**Computed shear modulus and minimum optical phonon frequency of selected crystals of space group P2/m that contain molybdenum**

For each of 11 crystals of space group P2/m that contain molybdenum, the table records the shear modulus and minimum optical phonon frequency as calculated with PET-MAD-S 1.6 in UPET 0.3.1.

```
crystal    shear modulus (GPa)  min. optical phonon at Γ (cm⁻¹)
Ti2NbMoN4                134.6                             −288
ZrMo3N4                  172.1                             −240
VMo3N4                   174.9                             −220
NbMo3N4                  173.5                             −217
TaMo3N4                  164.5                             −211
HfTiMo2N4                170.9                             −116
TaRe2Mo                   78.4                               75
WMo7                     102.3                               91
WMo3                     104.2                              113
TaW2MoSi8                161.8                              136
W3MoSi8                  174.5                              144
```

Sorting the crystals by shear modulus leaves the minimum optical phonon frequency without any clear pattern. A mean shear modulus of 165.1 GPa is found for the 6 crystals that contain nitrogen, and one of 124.2 GPa for the remainder.

Imaginary frequencies appear in the phonon table as negative values. Any such value means that the structure is unstable in its present form.